**Calculated density and mean nearest-neighbour distance of crystals that contain tin**

We consider 15 crystals that contain tin. Their density and mean nearest-neighbour distance were calculated at the MACE-MPA-0 level with MACE and are listed in the table.

| crystal | structure | density (g/cm³) | mean nearest-neighbour distance (Å) |
|---|---|---|---|
| Si2SnC | R3m | 4.2 | 2.092 |
| SiGe2Sn | R3m | 4.8 | 2.494 |
| LiTiSnSbO6 | R3 | 5.3 | 2.039 |
| GeSn5O6 | Cm | 5.7 | 2.188 |
| Sr3Nb2SnO9 | P4/mmm | 5.7 | 2.211 |
| V4Ni4Si3Sn | P-43m | 6.1 | 2.388 |
| SnPb2Se4 | Ama2 | 6.5 | 2.704 |
| ZnSnO3 | Pnma | 6.7 | 2.045 |
| NdCuSn | P6_3mc | 7.7 | 2.840 |
| HfRuSn2O6 | C2/m | 7.7 | 2.124 |
| Fe3CoNi2Sn6 | Cmmm | 8.3 | 2.631 |
| Ni2Pd4GeSn2 | Pm | 9.9 | 2.496 |
| Ag2PtSn | F-43m | 12.0 | 2.874 |
| TaCo2Sn | Heusler | 12.1 | 2.648 |
| Au10SnBi | C2 | 16.3 | 2.920 |

The values of the mean nearest-neighbour distance span a range between LiTiSnSbO6, at 2.039 Å, and Au10SnBi, at 2.920 Å. As a rule, though not without exceptions, the crystals with the larger mean nearest-neighbour distances also show the higher densities. SiGe2Sn runs against this trend. Its mean nearest-neighbour distance is larger than that of ZnSnO3 (2.494 Å against 2.045 Å), yet its density is lower (4.8 g/cm³ against 6.7 g/cm³). V4Ni4Si3Sn and HfRuSn2O6 also depart from the trend. Although V4Ni4Si3Sn has the larger mean nearest-neighbour distance of the two, 2.388 Å compared with 2.124 Å, its density is lower, 6.1 g/cm³ against 7.7 g/cm³. SiGe2Sn and Ni2Pd4GeSn2 have nearly the same mean nearest-neighbour distance, 2.494 Å and 2.496 Å, but clearly different densities, 4.8 g/cm³ and 9.9 g/cm³.